Included here are 15 point defects in crystals that contain silicon, each with its distance to the site's neighbours, change in volume per atom and density of states near the Fermi level. The calculations were carried out in VASP 6.6.1 at the r2SCAN level.

```
crystal    crystal structure                      defect  mean distance to neighbours (Å)  change in volume (%)  DOS within 0.4 eV of the Fermi level (states/eV per atom)
NiPdSi2                 Pmm2                       25% C                            2.538                  -2.2                                                      0.307
Ni4Si3Ge                  R3                    12.5% Fe                            2.576                  -1.4                                                      0.328
TaSiAs                P4/nmm  Mn-doped, cell of 24 atoms                            2.665                  -0.5                                                      0.231
Si7Ge3Sn2               P3m1                     4.76% P                            2.472                  -0.3                                                      0.132
Mo3Si                  Pm-3n  Ga-doped, cell of 32 atoms                            2.757                   0.4                                                      0.460
Hf2SiAs3               P-4m2                      25% Zr                            2.813                   0.8                                                      0.283
Ti7Nb3Si6              P-62m                    14.3% Ta                            2.636                   0.9                                                      0.765
HfNi2Si2              I4/mmm                      25% Cu                            2.295                   1.1                                                      0.409
YNi2Si2               I4/mmm                      25% Cu                            2.345                   1.2                                                      0.470
MoSiC2                   R3m  Ga-doped, cell of 28 atoms                            2.066                   1.4                                                      0.378
CaSiGe                   R3m                    12.5% Sb                            2.646                   1.6                                                      0.288
WSi2                  I4/mmm  Mo-doped, cell of 27 atoms                            2.658                   2.1                                                      0.258
WSiC2                    R3m                      25% Ga                            2.038                   2.5                                                      0.297
Ti3PdSi4                  Pm                    12.5% Bi                            2.910                   8.4                                                      0.548
NiSi                   P2_13                      25% Au                            2.573                  15.4                                                      0.359
```

The largest distance to the site's neighbours in the table belongs to Ti3PdSi4 with 12.5% Bi (2.910 Å), and the smallest to WSiC2 with 25% Ga (2.038 Å). Within this table, distance to the site's neighbours and change in volume per atom show no clear relationship. Ni4Si3Ge with 12.5% Fe (2.576 Å) and NiSi with 25% Au (2.573 Å) are almost matched in distance to the site's neighbours, yet their change in volume per atom differs noticeably, at -1.4 % and 15.4 % respectively.